We calculated the ionisation energy, surface energy, band gap and electron affinity of 14 films that contain sulfur with PBE, using VASP. The table shows the results.

| crystal | crystal structure | film | ionisation energy (eV) | surface energy (J/m²) | band gap (eV) | electron affinity (eV) |
|---|---|---|---|---|---|---|
| CdPbSeS(11-20) | R3m | 6.3 Å | 5.37 | 0.271 | 1.651 | 3.719 |
| La4S3N2(100) | Pnnm | 13.6 Å | 2.95 | 1.007 | 0.451 | 2.499 |
| CdBiS2Br(100) | C2/m | 13.2 Å | 5.09 | 0.298 | 0.811 | 4.275 |
| SnS(110) | Pnma | 7.6 Å | 5.13 | 0.289 | 1.082 | 4.046 |
| Ge5Te3SeS(010) | Cm | 6.2 Å | 4.97 | 0.298 | 0.727 | 4.242 |
| ScInS3(010) | Cm | 3.8 Å | 6.39 | 0.234 | 2.167 | 4.220 |
| Nb2S5(100) | C2 | 19.5 Å | 6.28 | 0.122 | 0.655 | 5.628 |
| Mg4ZnS5(100) | C2/m | 21.2 Å | 5.01 | 1.076 | 1.330 | 3.677 |
| SnPb2SeS2(010) | Cm | 6.4 Å | 4.48 | 0.366 | 0.637 | 3.846 |
| GaInS3(010) | Cm | 7.7 Å | 6.32 | 0.248 | 1.929 | 4.388 |
| GaCuS2(110) | I-42d | 5.7 Å | 5.49 | 0.398 | 1.072 | 4.418 |
| CdHg2Te2S(11-20) | P3m1 | 6.8 Å | 5.24 | 0.139 | 1.026 | 4.215 |
| PbS(001) | rock salt | 15.0 Å | 4.41 | 0.192 | 0.872 | 3.537 |
| NaLiAl2S4(11-20) | P3m1 | 7.7 Å | 5.83 | 0.070 | 2.432 | 3.397 |

Among these crystals, the band gap is largest for NaLiAl2S4(11-20) (2.432 eV) and smallest for La4S3N2(100) (0.451 eV). Crystals with a higher ionisation energy mostly have a larger band gap as well. Compared with Mg4ZnS5(100), Nb2S5(100) has a higher ionisation energy (6.28 eV against 5.01 eV) but a smaller band gap (0.655 eV against 1.330 eV), which runs against the trend. Nb2S5(100) and GaInS3(010) have nearly the same ionisation energy (6.28 eV and 6.32 eV) but clearly different band gaps (0.655 eV and 1.929 eV).